Formation energy, bulk modulus and longitudinal speed of sound of crystals that contain caesium

Below are the formation energy, bulk modulus and longitudinal speed of sound of 12 crystals that contain caesium. They were calculated with PET-OMAD-S. The program was UPET. A calculated result does not prove that a crystal can be made. Some of these crystals exist only on paper.

| crystal | formation energy (eV/atom) | bulk modulus (GPa) | longitudinal speed of sound (km/s) |
|---|---|---|---|
| CsPbI2Cl (P4/mmm) | -1.26 | 18 | 2.389 |
| CsBi2 (cubic Laves) | -0.35 | 30 | 2.420 |
| CsLi3S2 (P-3m1) | -1.01 | 9 | 2.667 |
| CsK5S6 (Amm2) | -0.97 | 19 | 3.687 |
| Cs3KPd2Cl8 (Fmmm) | -1.44 | 12 | 2.552 |
| CsRb3I4 (Pm-3m) | -1.61 | 9 | 2.027 |
| CsLiSe (P4/nmm) | -1.22 | 20 | 2.991 |
| Cs2AgBiI6 (P4/mmm) | -0.95 | 19 | 2.425 |
| CsK3I4 (Pm-3m) | -1.58 | 12 | 2.350 |
| CsGeI2Cl (Pmmm) | -1.07 | 21 | 2.758 |
| CsCl (CsCl type) | -2.00 | 18 | 2.774 |
| Cs3RbPd2C4 (Cm) | 0.06 | 32 | 3.267 |

The highest formation energy belongs to Cs3RbPd2C4. The lowest formation energy belongs to CsCl. Crystals with a higher bulk modulus mostly have a higher formation energy as well. Compare CsCl with CsLi3S2. The bulk modulus is higher for CsCl (18 GPa against 9 GPa). The formation energy is lower for CsCl (-2.00 eV/atom against -1.01 eV/atom). This runs against the tendency.